Listed below are the density of states near the Fermi level and net spin moment per atom of 9 films that contain iron. All values were calculated with PBE in SIESTA. Structural relaxation was carried out beforehand with PBEsol.

```
crystal	crystal structure	film	DOS within 0.2 eV of the Fermi level (states/eV per atom)	net moment per atom (μB)
MnFeNi2(100)	I-4m2	7.0 Å	1.10	1.85
FeMoSi2(001)	P2_1	4.7 Å	0.87	0.64
Fe2C(001)	Pnnm	7.0 Å	0.84	1.20
FeNi3(111)	Cu3Au type	4.0 Å	1.16	1.21
CsFe2SiAs(100)	I4mm	7.3 Å	0.76	0.74
Fe3Ge(111)	Cu3Au type	8.3 Å	0.65	1.69
Fe3Ni(111)	Cu3Au type	6.0 Å	1.08	2.18
FeCo(110)	CsCl type	4.0 Å	0.74	2.27
FePt(101)	P4/mmm	17.5 Å	0.74	1.66
```

The net spin moment per atom is largest for FeCo(110) (2.27 μB) and smallest for FeMoSi2(001) (0.64 μB). The data show no clear connection between the density of states near the Fermi level and the net spin moment per atom.